Crystals that contain mercury: calculated minimum optical phonon frequency, maximum zone-centre phonon frequency without LO shift and volume per atom

For 10 crystals that contain mercury, the minimum optical phonon frequency, maximum zone-centre phonon frequency without LO shift and volume per atom were calculated in Quantum ESPRESSO 7.5 at the PBEsol level and are listed below.

```
crystal     structure  min. optical phonon at Γ (cm⁻¹)  max. phonon at Γ, no LO shift (cm⁻¹)  volume per atom (Å³)
Ag2HgI4           I-4                            28.07                                 131.0                  35.7
Hg2AsI            R3m                            17.19                                 193.4                  33.4
Hg5Te3Se2       I-4m2                            15.30                                 152.3                  32.4
Hg3Te2S          P3m1                            16.97                                 235.0                  31.3
CaHg2Sb2        P-3m1                            28.20                                 143.4                  28.1
Cs2HgO2        I4/mmm                            48.49                                 610.5                  27.5
LiHg3      Cu3Au type                            39.35                                 196.5                  20.7
Hg3NF3          Pm-3m                            34.29                                 314.4                  15.7
MgHg3O4          Cmmm                          -213.49                                 409.6                  13.3
MgHgO2           Pmmn                            44.42                                 590.1                  12.3
```

As a general tendency, a higher maximum zone-centre phonon frequency without LO shift goes with a smaller volume per atom in this table. Compare Hg2AsI with CaHg2Sb2. The maximum zone-centre phonon frequency without LO shift of Hg2AsI is higher (193.4 cm⁻¹ against 143.4 cm⁻¹), yet its volume per atom (33.4 Å³) is larger than that of CaHg2Sb2 (28.1 Å³). The 3 crystals that contain oxygen have a mean volume per atom of 17.7 Å³. The others average 28.2 Å³. Close in maximum zone-centre phonon frequency without LO shift (193.4 cm⁻¹ vs. 196.5 cm⁻¹), Hg2AsI and LiHg3 still differ clearly in volume per atom: 33.4 Å³ against 20.7 Å³. Of all entries, Ag2HgI4 has the largest volume per atom at 35.7 Å³, while MgHgO2 has the smallest at 12.3 Å³. Negative entries in the phonon frequency table denote imaginary frequencies. Any such entry means the structure is not stable in this form.